# Maximum atomic spin moments of crystals that contain carbon from calculation

For 6 crystals that contain carbon, the maximum atomic spin moments listed here were calculated with HSEsol, using VASP 6.6.1. All structures had first been relaxed with PBEsol. Only the mean atomic mass was not calculated, since it follows directly from the formula.

```json
[
  {"crystal": "NiCN2 (Cmcm)", "max. spin moment of an atom (μB)": 1.54, "mean atomic mass (u)": 24.68},
  {"crystal": "SrMnCO2 (Pmmm)", "max. spin moment of an atom (μB)": 2.91, "mean atomic mass (u)": 37.31},
  {"crystal": "SrFeCO2 (P4/mmm)", "max. spin moment of an atom (μB)": 3.15, "mean atomic mass (u)": 37.49},
  {"crystal": "FeCN2 (Cmcm)", "max. spin moment of an atom (μB)": 3.53, "mean atomic mass (u)": 23.97},
  {"crystal": "FeCN2 (P-6m2)", "max. spin moment of an atom (μB)": 3.61, "mean atomic mass (u)": 23.97},
  {"crystal": "MnCN2 (P-6m2)", "max. spin moment of an atom (μB)": 4.50, "mean atomic mass (u)": 23.74}
]
```

With 4.50 μB, MnCN2 has the largest maximum atomic spin moment in the table, and NiCN2 has the smallest, at 1.54 μB. In general, a larger maximum atomic spin moment goes with a lower mean atomic mass, though not in every case. One exception is SrFeCO2: its maximum atomic spin moment is larger than that of NiCN2 (3.15 μB against 1.54 μB), yet its mean atomic mass, 37.49 u, is higher than that of NiCN2, 24.68 u.